Crystals that contain nitrogen: formation energy and mean nearest-neighbour distance

Here are formation energy and mean nearest-neighbour distance of 7 crystals that contain nitrogen. Every number comes from an LDA calculation in GPAW.

```
crystal  structure  formation energy (eV/atom)  mean nearest-neighbour distance (Å)
RuWN        P4/nmm                      -0.289                               2.2754
ZrN      rock salt                      -2.204                               2.2559
NbN      rock salt                      -1.433                               2.1702
TiTaN2      P4/mmm                      -1.763                               2.1295
RhRu3N       Pm-3m                       0.153                               2.1203
Cd3BN3      P4/mmm                       0.052                               1.8685
BN       NiAs type                       0.171                               1.7353
```

Mean nearest-neighbour distance ranges from 1.7353 Å for BN to 2.2754 Å for RuWN. There is an inverse tendency between mean nearest-neighbour distance and formation energy. Where the mean nearest-neighbour distance is larger, the formation energy is mostly lower. RuWN and TiTaN2 do not fit the tendency. The mean nearest-neighbour distance of RuWN is larger (2.2754 Å against 2.1295 Å), while its formation energy is higher (-0.289 eV/atom against -1.763 eV/atom). The mean nearest-neighbour distance of RuWN (2.2754 Å) is close to that of ZrN (2.2559 Å). Their formation energy values, -0.289 eV/atom and -2.204 eV/atom, are not.